Maximum shift of a host atom, maximum gap near the Fermi level and defect formation energy of point defects in crystals that contain tellurium

This table gathers calculated maximum shift of a host atom, maximum gap near the Fermi level and defect formation energy for 13 point defects in crystals that contain tellurium. The calculations were done in VASP 6.6.1 with r2SCAN.

```
crystal      crystal structure                                             defect  max. shift of a host atom (Å)  max. gap near the Fermi level (eV)  defect formation energy (eV)
BiSbTe3                      –                Sb vacancy, sheet, cell of 19 atoms                            0.9                                1.10                          1.61
Be4TeSe3                 P-43m                  Be interstitial, cell of 33 atoms                            1.2                                1.04                          4.04
PbTe                 rock salt                  Pb interstitial, cell of 33 atoms                            0.4                                0.76                          3.82
Pb4Te2SeS                 Pmm2         Pb vacancy (site 3 of 4), cell of 31 atoms                            0.1                                0.72                          2.40
MgHgTe2                    R3m                  Hg interstitial, cell of 29 atoms                            0.3                                0.53                          1.24
MgTe                 NiAs type                  Te interstitial, cell of 49 atoms                            1.3                                1.63                          4.43
Cd2TeSe                   C222  Te-on-Se antisite (site 2 of 2), cell of 24 atoms                            0.1                                1.05                          0.42
Sn2Pb3Te4Se                R3m  Se-on-Sn antisite (site 2 of 2), cell of 30 atoms                            0.2                                0.33                          1.45
Cd2PbTe2Se                  Cm         Te vacancy (site 4 of 4), cell of 35 atoms                            1.0                                1.06                          2.36
Mg8TeSe3S4                P3m1                  Te interstitial, cell of 49 atoms                            1.8                                2.24                          1.99
Pb3TeSe2                  P2/m         Se vacancy (site 3 of 3), cell of 23 atoms                            0.1                                0.53                          2.50
Cd4TeSeS2                   Pm                Cd-on-Te antisite, cell of 32 atoms                            0.8                                0.74                          2.74
KInTe2                  I4/mcm                       In vacancy, cell of 31 atoms                            0.3                                1.48                          4.14
```

The largest maximum gap near the Fermi level belongs to the Te interstitial in Mg8TeSe3S4 (2.24 eV). The smallest maximum gap near the Fermi level belongs to the Se-on-Sn antisite in Sn2Pb3Te4Se (0.33 eV). Crystals with a larger maximum shift of a host atom mostly have a larger maximum gap near the Fermi level as well. The tendency does not hold everywhere. Compare the Be interstitial in Be4TeSe3 and the In vacancy in KInTe2: the maximum shift of a host atom is 1.2 Å for the Be interstitial in Be4TeSe3 and 0.3 Å for the In vacancy in KInTe2, while the maximum gap near the Fermi level is 1.04 eV for the Be interstitial in Be4TeSe3 and 1.48 eV for the In vacancy in KInTe2, so the maximum gap near the Fermi level of the Be interstitial in Be4TeSe3 is smaller. If we split the table, the 3 crystals that contain magnesium come to a mean maximum gap near the Fermi level of 1.47 eV, compared with 0.88 eV for the others.